## Crystals that contain barium: band gap, density, formation energy and volume per atom

Listed: band gap, density, formation energy and volume per atom of 8 crystals that contain barium. All values were calculated with r2SCAN in VASP.

```
crystal      structure  band gap (eV)  density (g/cm³)  formation energy (eV/atom)  volume per atom (Å³)
BaSr2Ti3O9        Cmmm           2.22            5.424                       −3.48                12.249
Ba3Zr2Te7       I4/mmm           0.00            5.438                       −1.47                37.852
BaAg2S2          P-3m1           1.28            5.709                       −1.03                24.269
BaZrAl2O6        I-42m           3.40            5.861                       −3.23                10.724
Ba3In2O6        I4/mmm           1.35            6.391                       −2.45                17.421
Ba4CaSn5O15     P4/mmm           1.62            6.793                       −2.47                13.914
Ba2TaIrO6       P4/mmm           0.00            9.111                       −2.62                13.556
BaGaAu4         P6/mmm           0.00           11.742                       −0.40                23.450
```

The volume per atom ranges from 10.724 Å³ for BaZrAl2O6 to 37.852 Å³ for Ba3Zr2Te7. Crystals with a higher formation energy mostly have a larger volume per atom as well.

BaGaAu4 and Ba3Zr2Te7 run against this. BaGaAu4 has the higher formation energy (−0.40 eV/atom against −1.47 eV/atom), but its volume per atom, 23.450 Å³, is smaller than the 37.852 Å³ of Ba3Zr2Te7. The 5 crystals that contain oxygen have a mean volume per atom of 13.573 Å³, the others one of 28.524 Å³.